Band gap, longitudinal speed of sound and volume per atom of crystals of three elements

vdW-DF-C09 calculations in SIESTA supply the band gap, longitudinal speed of sound and volume per atom for the 19 crystals of three elements of this table.

```
crystal                band gap (eV)  longitudinal speed of sound (km/s)  volume per atom (Å³)
Cs2HgTe (Heusler)                2.0                                2.36                  40.5
Cs2HgS (Heusler)                 1.8                                2.52                  34.0
Cs2BrF (P4/mbm)                  4.4                                2.74                  32.3
GaAlSb2 (R3m)                    0.3                                4.38                  29.5
Zn2AsI (R3m)                     0.5                                3.39                  26.1
Ge3Te2Se (P3m1)                  0.6                                4.13                  25.9
In4CuAg (I422)                   0.0                                3.51                  20.8
RbTlH2 (P4/mmm)                  0.3                                2.51                  20.1
HfPtSi (half-Heusler)            1.3                                4.82                  18.5
Ca2SO (P4/mmm)                   2.2                                7.14                  18.5
LaScO3 (P-6m2)                   1.3                                6.23                  18.5
LiGaGe (half-Heusler)            0.0                                4.79                  18.1
WSO2 (P4/mmm)                    0.0                                7.06                  17.0
GaBP2 (R3m)                      0.4                                7.59                  16.0
GaBP2 (P3m1)                     0.3                                7.53                  16.0
CaSiF6 (Fm-3m)                   7.4                                6.55                  15.3
MgGeN2 (R-3m)                    2.1                                8.59                   9.8
LiZnN (half-Heusler)             0.6                                8.01                   9.7
Zn3CuO4 (Pm-3m)                  0.0                                6.55                   9.5
```

The longitudinal speed of sound ranges from 2.36 km/s for Cs2HgTe to 8.59 km/s for MgGeN2. The volume per atom mostly falls as the longitudinal speed of sound rises across the table. GaBP2 (R3m) has a higher longitudinal speed of sound than Zn3CuO4 (7.59 km/s against 6.55 km/s). Its volume per atom, at 16.0 Å³, is nevertheless larger than the 9.5 Å³ of Zn3CuO4. Likewise, GaAlSb2 does not follow the tendency relative to RbTlH2. Its longitudinal speed of sound is higher (4.38 km/s against 2.51 km/s), and its volume per atom is nevertheless larger (29.5 Å³ against 20.1 Å³). With almost equal longitudinal speed of sound, 2.52 km/s for Cs2HgS and 2.51 km/s for RbTlH2, the two differ clearly in volume per atom: 34.0 Å³ against 20.1 Å³. A mean longitudinal speed of sound of 2.54 km/s holds for the 3 crystals that contain caesium, and one of 5.80 km/s for the others.